**Calculated shear modulus and formation energy for crystals of space group R3**

For 19 crystals of space group R3 I computed the shear modulus and formation energy with PET-OMat-S in UPET, and the results are collected in the table below.

```
crystal      shear modulus (GPa)  formation energy (eV/atom)
Sc3AlGa4S12                 17.4                     -1.0439
TiNiBi2S6                   23.7                     -0.5167
Ge7Sn5                      30.0                      0.0365
Ca3Si5Ge                    36.1                     -0.3762
AlGa2As3                    38.8                     -0.3767
Zr3Hf3AlSn                  44.7                     -0.2413
Ni3IrSi4                    49.0                     -0.4463
Ru4Ge3Sn                    62.9                     -0.1590
Os4Si3Ge                    68.1                     -0.2319
Fe4Te7S                     68.8                     -0.1348
Ni3RuSi4                    72.4                     -0.5046
Al4Pt3Rh                    74.4                     -1.0332
Al4CoPt3                    74.7                     -0.8937
Al9Co4Ni2                   76.2                     -0.5053
Nb3V3CoRh                   82.2                     -0.1414
Co3IrSi4                    96.3                     -0.5913
Ge7C5                       98.8                      0.5392
FeCo3Si3Ge                 104.0                     -0.4652
Fe4Si3Ge                   122.7                     -0.3841
```

Comparing the formation energy with the shear modulus row by row, no consistent pattern shows up.